Work function and density of states near the Fermi level of sheets that contain vanadium

The table holds calculated work function and density of states near the Fermi level of 6 sheets that contain vanadium. Method: PBE. Program: GPAW 26.7.0. These calculations start from structures relaxed with another method, PBE+D3(BJ).

```
crystal          form  work function (eV)  DOS within 0.2 eV of the Fermi level (states/eV per atom)
VMn3O8   single layer                6.68                                                        0.3
VSe2         2 layers                4.97                                                        0.7
HfVSe4       2 layers                5.37                                                        0.4
VS2          2 layers                5.50                                                        0.7
VSn2S6   single layer                5.94                                                        0.4
VSbSe4   single layer                5.25                                                        0.7
```

A higher density of states near the Fermi level mostly goes with a smaller work function. VS2 and HfVSe4 break the trend. The density of states near the Fermi level is higher for VS2 (0.7 states/eV per atom) than for HfVSe4 (0.4 states/eV per atom). The work function is larger for VS2 (5.50 eV) than for HfVSe4 (5.37 eV). The work function is largest for VMn3O8 (6.68 eV) and smallest for VSe2 (4.97 eV).